# Calculated formation energy and lattice parameter a of crystals of space group F-43m that contain platinum

We consider 6 crystals of space group F-43m that contain platinum. For each of them, formation energy and lattice parameter a were calculated with HSE06, using the unnamed code.

| crystal | formation energy (eV/atom) | a (Å) |
|---|---|---|
| Fe2PtPb | 0.0248 | 6.3701 |
| Fe2PtSn | -0.2631 | 6.2460 |
| TiCu4Pt | -0.2745 | 6.7528 |
| GaFe2Pt | -0.4067 | 6.0055 |
| Fe2PtSi | -0.4134 | 5.9063 |
| MnCoPtGe | -0.5797 | 6.0706 |

Look at the column for the lattice parameter a. Its largest entry, 6.7528 Å, is that of TiCu4Pt. Its smallest entry, 5.9063 Å, is that of Fe2PtSi. Compare any two crystals in the table. In most cases, the one with the larger lattice parameter a also has the higher formation energy. An exception to the trend: TiCu4Pt has a larger lattice parameter a than Fe2PtPb (6.7528 Å against 6.3701 Å), but a lower formation energy (-0.2745 eV/atom against 0.0248 eV/atom).